# Table of volume per atom, minimum direct gap and density for crystals that contain magnesium

Here we look at 8 crystals that contain magnesium. Their volume per atom, minimum direct gap and density were calculated in GPAW with r2SCAN+D3(BJ), and the table below shows the results.

| crystal | structure | volume per atom (Å³) | minimum direct gap (eV) | density (g/cm³) |
|---|---|---|---|---|
| MgCdB4H16 | Cmm2 | 8.69 | 5.124 | 1.702 |
| MgO | zinc blende | 11.80 | 4.403 | 2.835 |
| MgSiN2 | P3m1 | 10.73 | 2.252 | 3.110 |
| MgCdPI | P3m1 | 30.70 | 0.839 | 3.984 |
| MgSnO2 | I4mm | 16.71 | 2.571 | 4.347 |
| MgCdTe2 | P3m1 | 33.77 | 1.913 | 4.817 |
| MgCd2Se3 | P3m1 | 27.46 | 1.562 | 4.898 |
| MgHfO3 | P4mm | 13.59 | 2.985 | 6.130 |

If you plot the minimum direct gap against the volume per atom, most points follow a falling trend, so a larger volume per atom usually means a smaller minimum direct gap. Contrary to this tendency, MgHfO3 has a larger volume per atom than MgSiN2 (13.59 Å³ against 10.73 Å³), while its minimum direct gap is larger (2.985 eV against 2.252 eV). The minimum direct gap is largest for MgCdB4H16, at 5.124 eV, and smallest for MgCdPI, at 0.839 eV.